Computed minimum optical phonon frequency, maximum zone-centre phonon frequency without LO shift and formation energy of crystals of four elements

Calculations with PBEsol in the unnamed code gave the minimum optical phonon frequency, maximum zone-centre phonon frequency without LO shift and formation energy of 9 crystals of four elements, which are listed in the table.

| crystal | structure | min. optical phonon at Γ (cm⁻¹) | max. phonon at Γ, no LO shift (cm⁻¹) | formation energy (eV/atom) |
|---|---|---|---|---|
| Mg2ZnGeO4 | P4mm | -204.35 | 563.5 | -1.86 |
| SrSn2PbO6 | P4/mmm | -90.55 | 737.6 | -1.85 |
| AlCd2AuSe4 | I-42m | 11.24 | 336.1 | -0.50 |
| InPbAsSe | R3m | 14.86 | 199.2 | -0.15 |
| ZnCdHg4Se6 | Cm | 22.89 | 198.0 | -0.34 |
| ZrTiPb2O6 | Cm | 27.52 | 715.2 | -2.45 |
| AlInAu2O4 | R-3m | 45.40 | 692.0 | -1.38 |
| Al5GaAs3P3 | P3m1 | 48.08 | 454.4 | -0.47 |
| ZrMnIrGe | F-43m | 168.42 | 225.9 | -0.43 |

Where the maximum zone-centre phonon frequency without LO shift was higher, the formation energy was mostly lower. Not every pair followed it. SrSn2PbO6 had a higher maximum zone-centre phonon frequency without LO shift than Mg2ZnGeO4 (737.6 cm⁻¹ against 563.5 cm⁻¹), but a formation energy of -1.85 eV/atom, which was higher than the -1.86 eV/atom of Mg2ZnGeO4.

Where the phonon table showed a negative frequency, that frequency was in fact imaginary, and the structure was therefore not stable in this form.